Crystals that contain niobium: calculated formation energy and mean nearest-neighbour distance

For 12 crystals that contain niobium, the table gives the formation energy and mean nearest-neighbour distance as we calculate them with PBEsol, using VASP 6.6.1. The column of mean atomic masses needs no calculation, since the formula fixes it.

\begin{tabular}{lrrrr}
\hline
crystal & structure & formation energy (eV/atom) & mean atomic mass (u) & mean nearest-neighbour distance (Å) \\
\hline
NbAl2Ru3 & P4/mmm & -0.5944 & 75.01 & 2.62 \\
NbSi2GeO8 & Pm & -2.4863 & 29.14 & 1.83 \\
TaNb5C3N3 & P-62m & -0.9681 & 60.29 & 2.18 \\
KNbO3 & R3m & -2.6461 & 36.00 & 2.07 \\
Ti2TaNbCo12 & I4/mmm & -0.2706 & 67.30 & 2.50 \\
NbWC2 & Pmm2 & -0.2052 & 75.19 & 2.20 \\
ZrNbPd2Si4 & Pm & -0.5323 & 63.66 & 2.50 \\
TaNb2V3N6 & Pm & -1.3348 & 50.30 & 2.10 \\
K3NbSe4 & R3c & -1.0649 & 65.76 & 2.74 \\
Nb2Te5 & Cmmm & -0.0321 & 117.69 & 2.71 \\
Nb2Ag & Fmmm & 0.0648 & 97.89 & 2.74 \\
YNbCS & R3m & -1.0795 & 56.47 & 2.36 \\
\hline
\end{tabular}

- The mean atomic mass tends to rise with the mean nearest-neighbour distance: where the mean nearest-neighbour distance is larger, the mean atomic mass is mostly higher too.
- The tendency does not hold for K3NbSe4 and NbWC2. Although K3NbSe4 has the larger mean nearest-neighbour distance of the two, 2.74 Å against 2.20 Å, its mean atomic mass of 65.76 u is lower than the 75.19 u of NbWC2.
- With almost equal mean nearest-neighbour distance, 2.74 Å for K3NbSe4 and 2.71 Å for Nb2Te5, the two crystals still differ clearly in mean atomic mass (65.76 u and 117.69 u).

Calculations like these cannot tell whether every listed crystal can be made, and some exist only on paper.